Ionisation energy, band gap and electron affinity for sheets that contain tellurium

This page collects calculated ionisation energy, band gap and electron affinity for 9 sheets that contain tellurium. The calculations used HSE06 as implemented in VASP. The crystal structures were relaxed beforehand with r2SCAN+rVV10.

```
crystal,form,ionisation energy (eV),band gap (eV),electron affinity (eV)
SnSb2Te4,2 layers,4.910,0.6,4.260
SnBiSbTe4,2 layers,5.054,0.7,4.328
Bi4Sb2Te8S,2 layers,5.300,0.9,4.427
Ge4TeSe3,single layer,4.737,1.6,3.143
WTe2,single layer,5.012,1.5,3.549
GeBi2Te4,2 layers,5.241,1.1,4.143
PbBi2Te4,2 layers,5.376,1.1,4.296
PbSb2Te4,2 layers,5.051,0.8,4.296
Ge2TeSe,single layer,4.471,1.3,3.205
```

Sorting by electron affinity roughly reverses the order by band gap: a larger electron affinity mostly goes with a smaller band gap. An exception appears with Bi4Sb2Te8S, whose electron affinity of 4.427 eV exceeds that of SnSb2Te4 (4.260 eV). Its band gap, 0.9 eV, is nevertheless larger than that of SnSb2Te4, 0.6 eV.